Calculations with WC in SIESTA supplied the formation energy, density of states near the Fermi level and mean nearest-neighbour distance shown here for 10 crystals that contain titanium. Unlike the other columns, the mean atomic mass comes directly from the formula, not from calculation.

\begin{tabular}{lrrrrr}
\hline
crystal & structure & formation energy (eV/atom) & mean atomic mass (u) & DOS within 0.2 eV of the Fermi level (states/eV per atom) & mean nearest-neighbour distance (Å) \\
\hline
BaTiTe3 & P6\_3/mmc & -1.1479 & 114 & 0.49 & 2.97 \\
ZrTi2TaSi4 & Pmmm & -0.4995 & 60 & 0.57 & 2.60 \\
ZrHfTi2Si4 & Pmmm & -0.5621 & 60 & 0.55 & 2.63 \\
La3TiO6 & P-62m & -3.1733 & 56 & 0.44 & 2.13 \\
La2TiRuO6 & P4/mmm & -2.9344 & 52 & 0.29 & 2.09 \\
ZrTi2NbSi4 & Pmmm & -0.5356 & 49 & 0.55 & 2.60 \\
ZrTiSi2 & P2\_1/m & -0.8989 & 49 & 0.30 & 2.54 \\
Sr2TiNbO6 & P4/mmm & -3.2275 & 41 & 0.21 & 2.13 \\
TiNiSi2 & P4/mmm & -0.5807 & 41 & 0.47 & 2.58 \\
NaTi2O4 & Imm2 & -2.9213 & 26 & 0.17 & 1.94 \\
\hline
\end{tabular}

ZrTi2TaSi4 has the highest density of states near the Fermi level in the table, at 0.57 states/eV per atom, and NaTi2O4 the lowest, at 0.17 states/eV per atom. Mean nearest-neighbour distance and density of states near the Fermi level tend to rise together here: where the mean nearest-neighbour distance is larger, the density of states near the Fermi level is usually higher too. Consider BaTiTe3 and ZrTi2TaSi4. Although the mean nearest-neighbour distance of BaTiTe3 is larger (2.97 Å against 2.60 Å), its density of states near the Fermi level is lower: 0.49 states/eV per atom against 0.57 states/eV per atom. Of the entries, 4 contain oxygen. Their mean density of states near the Fermi level is 0.28 states/eV per atom, against 0.49 states/eV per atom for the remainder.